For 17 films that contain mercury, we calculated the band gap and surface energy with r2SCAN, using GPAW 26.7.0. The results are given below.

```
crystal,crystal structure,film,band gap (eV),surface energy (J/m²)
ZnHgTeSe(11-20),P3m1,12.9 Å,1.04,0.2
Mg4HgTe5(100),I-4,5.1 Å,2.33,0.5
MgHgSe2(11-20),R3m,8.6 Å,1.80,0.3
Cd2HgS3(11-20),P3m1,4.1 Å,2.07,0.3
HgS(110),zinc blende,4.2 Å,1.48,0.2
Cd5HgS6(010),Cm,18.9 Å,1.48,0.5
ZnHg2Te3(010),Imm2,13.8 Å,0.97,0.2
Mg3HgSe2S2(11-20),P3m1,6.2 Å,2.51,0.5
Hg2TeS(11-20),R3m,6.6 Å,1.06,0.2
HgTe(10-10),wurtzite,8.0 Å,1.01,0.1
HgPt3(111),Cu3Au type,6.9 Å,0.00,1.2
ZnHgSeS(11-20),R3m,6.0 Å,1.76,0.3
Zn2HgTe3(11-20),P3m1,4.4 Å,2.20,0.2
MgHg2Te2S(11-20),P3m1,8.9 Å,1.46,0.2
K4HgP2(11-20),R-3m,11.2 Å,0.89,0.3
KHgS(001),C2/m,21.3 Å,1.37,0.2
YHg(110),CsCl type,15.6 Å,0.00,1.0
```

Across these crystals, the surface energy does not follow the band gap in any clear way. Averaged over the 4 crystals that contain magnesium, the band gap is 2.02 eV, against 1.18 eV for the other crystals.